## Computed electron affinity and minimum direct gap for a set of films with (010) faces

This table lists 11 films with (010) faces together with their electron affinity and minimum direct gap, each computed with rSCAN as implemented in VASP. Structural relaxation was carried out beforehand at the r2SCAN level.

| crystal | crystal structure | film | electron affinity (eV) | minimum direct gap (eV) |
|---|---|---|---|---|
| HfTiO4(010) | P2_12_12 | 5.1 Å | 3.78 | 3.3 |
| HfSiO4(010) | Cmmm | 6.6 Å | 4.99 | 2.7 |
| Al3Sb2As(010) | Imm2 | 19.1 Å | 4.29 | 1.3 |
| K4HfCS6(010) | Imm2 | 5.7 Å | 2.05 | 2.2 |
| AlB3P2N2(010) | Cm | 7.6 Å | 4.01 | 1.3 |
| Si3Sn(010) | Fmm2 | 4.8 Å, H-capped | 3.90 | 2.1 |
| ZnHg2Te3(010) | Imm2 | 13.8 Å | 4.33 | 0.9 |
| KSb2(010) | C2/m | 8.4 Å | 3.61 | 0.4 |
| Y2O3(010) | Pccn | 18.2 Å | 1.65 | 2.4 |
| Si2GeN4(010) | P2_1/m | 5.9 Å | 4.48 | 2.0 |
| Al4CO4(010) | Cmc2_1 | 8.6 Å | 4.94 | 0.8 |

The electron affinity is largest for HfSiO4(010), at 4.99 eV, and smallest for Y2O3(010), at 1.65 eV. Within this set, the electron affinity shows no evident dependence on the minimum direct gap.